Films with (11-20) faces: surface energy, mean nearest-neighbour distance and electron affinity

Data: surface energy, mean nearest-neighbour distance and electron affinity of 12 films with (11-20) faces, each value calculated in VASP 6.6.1 with PBE.

| crystal | crystal structure | film | surface energy (J/m²) | mean nearest-neighbour distance (Å) | electron affinity (eV) |
|---|---|---|---|---|---|
| AlGa4As5(11-20) | R3m | 8.1 Å | 0.58 | 2.469 | 3.957 |
| CoPtSeO(11-20) | R3m | 6.3 Å | 0.59 | 1.997 | 4.962 |
| GaAlN2(11-20) | P3m1 | 4.8 Å | 2.00 | 1.852 | 3.924 |
| Ga3AsP2(11-20) | P3m1 | 3.9 Å | 0.51 | 2.335 | 3.651 |
| Sr2IBrCl2(11-20) | R3m | 9.6 Å | 0.16 | 2.952 | 2.834 |
| Y2Te2O(11-20) | P-6m2 | 8.0 Å | 0.22 | 2.633 | 3.384 |
| Al2GaP3(11-20) | P3m1 | 3.9 Å | 0.66 | 2.301 | 3.748 |
| AlB2AsP2(11-20) | P3m1 | 7.0 Å | 0.85 | 2.021 | 4.618 |
| Hf2SN2(11-20) | P6_3/mmc | 5.4 Å | 1.33 | 2.153 | 4.876 |
| Mg2PBr(11-20) | R3m | 4.2 Å | 0.31 | 2.449 | 3.505 |
| CdSnBiP(11-20) | R3m | 8.9 Å | 0.39 | 2.621 | 4.198 |
| Al2O3(11-20) | R-3 | 4.8 Å | 1.35 | 1.752 | 3.510 |

Highest value of mean nearest-neighbour distance: Sr2IBrCl2(11-20), 2.952 Å. Lowest value: Al2O3(11-20), 1.752 Å. Crystals with a higher surface energy mostly have a smaller mean nearest-neighbour distance. Compare Hf2SN2(11-20) with CoPtSeO(11-20): the surface energy is 1.33 J/m² and 0.59 J/m², so Hf2SN2(11-20) has the higher surface energy. The mean nearest-neighbour distance of Hf2SN2(11-20) (2.153 Å) is nevertheless larger than that of CoPtSeO(11-20) (1.997 Å).